Scope: 7 crystals of space group Pm-3n. Quantities: volume per atom and density. Method: PBE, run in VASP 6.6.1. Unlike the other columns, the mean atomic mass is fixed by the formula alone.

| crystal | volume per atom (Å³) | density (g/cm³) | mean atomic mass (u) |
|---|---|---|---|
| La | 36.9 | 6.25 | 138.9 |
| Sn3Te | 29.4 | 6.84 | 120.9 |
| Se | 20.8 | 6.31 | 79.0 |
| Si | 14.8 | 3.15 | 28.1 |
| Mo3Si | 14.8 | 8.87 | 79.0 |
| Cr | 11.7 | 7.39 | 52.0 |
| Be3Mo | 10.5 | 4.87 | 30.7 |

Sorting by mean atomic mass shows a tendency: a higher mean atomic mass is usually paired with a larger volume per atom. One exception is Cr against Si: Cr has the higher mean atomic mass (52.0 u against 28.1 u), yet its volume per atom is smaller (11.7 Å³ against 14.8 Å³). La has the largest volume per atom in the table, 36.9 Å³, and Be3Mo the smallest, 10.5 Å³.